Here we collect calculated values of the density of states near the Fermi level and work function for 10 films with (11-20) faces. Every value comes from RPBE calculations run in VASP. We take the structures as relaxed with PBEsol, a separate method from the one behind the tabulated values.

| crystal | crystal structure | film | DOS within 0.2 eV of the Fermi level (states/eV per atom) | work function (eV) |
|---|---|---|---|---|
| NbCu(11-20) | NiAs type | 8.0 Å | 0.7 | 4.45 |
| ZnCoAsBr(11-20) | R3m | 3.5 Å | 0.6 | 4.45 |
| GaInTe2(11-20) | R-3m | 8.5 Å | 0.4 | 4.45 |
| MoP(11-20) | WC type | 6.4 Å | 0.7 | 4.40 |
| CoCu(11-20) | WC type | 8.6 Å | 1.0 | 4.31 |
| RhRu(11-20) | WC type | 6.7 Å | 1.5 | 4.28 |
| CdSnAs2(11-20) | R-3m | 6.0 Å | 0.7 | 3.99 |
| LiIr(11-20) | WC type | 6.6 Å | 1.0 | 3.44 |
| Zr3Hf(11-20) | P-6m2 | 6.4 Å | 1.4 | 3.12 |
| ScHfSi(11-20) | P6_3/mmc | 4.7 Å | 1.2 | 3.08 |

The density of states near the Fermi level and the work function tend to move in opposite directions: a higher density of states near the Fermi level mostly goes with a smaller work function. The trend does not hold for CoCu(11-20) and CdSnAs2(11-20). Although the density of states near the Fermi level of CoCu(11-20) is higher (1.0 states/eV per atom against 0.7 states/eV per atom), its work function of 4.31 eV is larger than the 3.99 eV of CdSnAs2(11-20). Another counter-example is given by RhRu(11-20) and LiIr(11-20). Although RhRu(11-20) has a higher density of states near the Fermi level (1.5 states/eV per atom, against 1.0 states/eV per atom for LiIr(11-20)), its work function of 4.28 eV is larger than the 3.44 eV found for LiIr(11-20).